Listed here are 14 crystals of space group P-3m1 that contain carbon with their density and density of states near the Fermi level. The values were calculated with PBE, using VASP. Unlike the other columns, the mean atomic mass comes from the formula rather than from the calculations.

```
crystal   mean atomic mass (u)  density (g/cm³)  DOS within 0.2 eV of the Fermi level (states/eV per atom)
Si3C                     24.07              2.7                                                      0.178
MgSc2C2                  27.65              3.4                                                      0.058
TiV2C3                   30.96              5.5                                                      0.448
TiNb2C3                  44.95              6.8                                                      0.344
Zr2CN                    52.12              6.9                                                      0.337
HfTi2CN2                 52.37              8.2                                                      0.335
Mo4BP2C                  58.57              7.6                                                      0.686
AlMo4P2C                 60.59              7.1                                                      0.795
TaNb2C3                  67.13              9.9                                                      0.344
Nb2WC3                   67.61             10.2                                                      0.413
Zr4Mo2CN                 72.85              7.4                                                      1.093
TiTa2C3                  74.30             11.3                                                      0.314
Ta2VC3                   74.81             11.8                                                      0.407
Lu2MgC2                  79.65              8.6                                                      0.049
```

As a rule, though not without exceptions, the crystals whose mean atomic mass is higher also have the higher density. Compared with HfTi2CN2, AlMo4P2C has the higher mean atomic mass (60.59 u against 52.37 u) and yet the lower density (7.1 g/cm³ against 8.2 g/cm³).

Density equals mean atomic mass divided by volume per atom. For AlMo4P2C the volume per atom is 14.126 Å³, against 10.599 Å³ for HfTi2CN2, and this is enough to make AlMo4P2C the less dense crystal even though its atoms are heavier. Descending a group in one element gives the series TiV2C3 5.5 g/cm³, TiNb2C3 6.8 g/cm³, TiTa2C3 11.3 g/cm³, and the density rises at every step.

Volumes calculated with PBE are usually a little larger than measured ones, which makes the densities slightly too low.